The table below gives the density, mean nearest-neighbour distance and formation energy of 8 crystals of space group P6_3/mmc, calculated with SevenNet-0 in SevenNet.

| crystal | density (g/cm³) | mean nearest-neighbour distance (Å) | formation energy (eV/atom) |
|---|---|---|---|
| In3Au | 8.35 | 2.8575 | −0.07 |
| Mn2Mo | 9.21 | 2.4511 | −0.12 |
| AlInTe3 | 5.37 | 2.8140 | −0.28 |
| Ni2Ge | 8.87 | 2.3942 | −0.29 |
| Zr3Al3C5 | 5.07 | 2.1542 | −0.59 |
| AuPbO2 | 9.53 | 2.1183 | −0.63 |
| Ca3BPO3 | 2.60 | 1.9691 | −2.36 |
| LuInO3 | 7.97 | 2.1563 | −2.61 |

The mean nearest-neighbour distance ranges from 1.9691 Å for Ca3BPO3 to 2.8575 Å for In3Au. Crystals with a larger mean nearest-neighbour distance tend, on the whole, to have a higher formation energy as well. For LuInO3 and AuPbO2 the tendency is reversed. The mean nearest-neighbour distance is 2.1563 Å for LuInO3 and 2.1183 Å for AuPbO2, while the formation energy is −2.61 eV/atom and −0.63 eV/atom, so that the formation energy of LuInO3 is lower despite its larger mean nearest-neighbour distance. For Zr3Al3C5 and LuInO3, the mean nearest-neighbour distance hardly differs (2.1542 Å against 2.1563 Å), while the formation energy differs clearly (−0.59 eV/atom against −2.61 eV/atom).